## Crystals of four elements: shear modulus and Debye temperature

For 13 crystals of four elements, the shear modulus and Debye temperature were calculated with GFN1-xTB in tblite and collected in the table below.

```
crystal	structure	shear modulus (GPa)	elastic Debye temperature (K)
Ti2VCN2	C2	121	728.5
Al2Ga3InP6	C2	36	380.3
Al4SbAsP2	I-4	31	358.6
AlGaInP3	Cm	34	356.2
AlGaAsP	Pm	34	351.0
Al2GaAs2P	Cm	33	345.2
AlGaIn2P4	Cm	32	330.1
Al6GaAs6P	Cm	30	330.0
Al3Ga2As4P	R3m	31	324.6
Al2In3P4N	R3m	27	306.3
AlGa6As5P2	Cm	30	299.9
AlIn5As2P4	P3m1	22	244.2
In4AsP2N	R3m	16	203.0
```

The shear modulus was highest for Ti2VCN2 and lowest for In4AsP2N, with values of 121 GPa and 16 GPa. Where the Debye temperature was higher, the shear modulus was mostly higher too. Not every pair followed it. Al4SbAsP2 had a higher Debye temperature than Al2GaAs2P (358.6 K against 345.2 K), but a shear modulus of 31 GPa, which was lower than the 33 GPa of Al2GaAs2P. The 3 crystals that contain nitrogen had a mean shear modulus of 55 GPa, the others one of 31 GPa.